Calculated volume per atom and density of crystals of space group I4/mmm

Below are the volume per atom and density of 8 crystals of space group I4/mmm, as calculated using PBE+D4 in VASP 6.6.1.

\begin{tabular}{lrr}
\hline
crystal & volume per atom (Å³) & density (g/cm³) \\
\hline
Cu & 11.49 & 9.184 \\
MoSi2 & 13.20 & 6.379 \\
YNi2P2 & 13.72 & 6.493 \\
SiO2 & 17.78 & 1.870 \\
Mg & 22.26 & 1.813 \\
In & 26.02 & 7.328 \\
Sb & 26.25 & 7.702 \\
Sn & 26.79 & 7.358 \\
\hline
\end{tabular}

Comparing volume per atom with density across the table shows no obvious pattern. Mean atomic mass in u, divided by volume per atom in Å³ and multiplied by 1.6605, gives the density in g/cm³. Sn shows the largest volume per atom in the table, at 26.79 Å³, whilst Cu shows the smallest, at 11.49 Å³.